# Defect formation energy and gap between filled and empty levels of point defects in crystals that contain magnesium

We calculate the defect formation energy and gap between filled and empty levels of 8 point defects in crystals that contain magnesium with PBE, using Quantum ESPRESSO 7.5, and collect the results in the table below.

| crystal | crystal structure | defect | defect formation energy (eV) | gap between filled and empty levels (eV) |
|---|---|---|---|---|
| MgHgF4 | Cmmm | Li interstitial, −0.8% biaxial strain in the (100) plane, cell of 25 atoms | -2.726 | 0.00 |
| MgZn3Cd2O6 | P3m1 | Zn interstitial, cell of 37 atoms | 1.729 | 0.00 |
| MgZnSi2N4 | Pc | N vacancy (site 4 of 4), cell of 31 atoms | 5.023 | 0.39 |
| Na2MgSiO4 | Pc | Mg interstitial, cell of 33 atoms | 3.783 | 0.73 |
| Mg5CdO6 | C2/m | O vacancy (next to 6 Mg), cell of 35 atoms | 6.439 | 1.03 |
| Mg7ZnO8 | C2/m | O vacancy (site 1 of 4), cell of 31 atoms | 6.576 | 1.36 |
| MgZnO2 | P3m1 | Zn-on-Mg antisite (site 2 of 2), cell of 32 atoms | 2.368 | 1.44 |
| Mg2SiGeO6 | R3 | Si-on-Ge antisite, cell of 40 atoms | -2.907 | 4.50 |

The defect formation energy ranges from -2.907 eV for the Si-on-Ge antisite in Mg2SiGeO6 to 6.576 eV for the O vacancy in Mg7ZnO8. In this table, gap between filled and empty levels and defect formation energy show no clear relation.

Defect energies on this page are for neutral defects, with atoms exchanged with the pure elements.